## Table of maximum atomic spin moment and density of states near the Fermi level for crystals of three elements

The following table contains calculated maximum atomic spin moment and density of states near the Fermi level for 16 crystals of three elements. The calculations were done with PBEsol in GPAW.

```
crystal,structure,max. spin moment of an atom (μB),DOS within 0.2 eV of the Fermi level (states/eV per atom)
Ni2CuIr3,P3m1,0.70,1.3
CoPtMo6,Pm-3,1.05,1.1
AgPd2Ru,Heusler,1.81,1.0
Mn2NiO3,P-3m1,4.03,1.0
FeCoPd,I4mm,2.75,1.0
MnNi3N,P4/mmm,2.53,1.0
CrFeSi2,P2_1,0.40,0.9
FeAgO2,R-3m,1.04,0.8
ScV3As5,P-62m,0.96,0.8
FeBiS3,R3m,2.23,0.7
MnAlCo2,Heusler,2.52,0.5
Ta4VN5,I4/m,1.32,0.5
MnCdTe2,P4/mmm,4.10,0.3
MnAu2Sn,Heusler,3.80,0.3
VSi4C5,P3m1,0.44,0.2
NaMnCl4,Cmmm,3.57,0.2
```

In this table I see no clear relation between the maximum atomic spin moment and the density of states near the Fermi level. Separating the 6 crystals that contain manganese from the rest gives mean maximum atomic spin moments of 3.42 μB and 1.27 μB, respectively.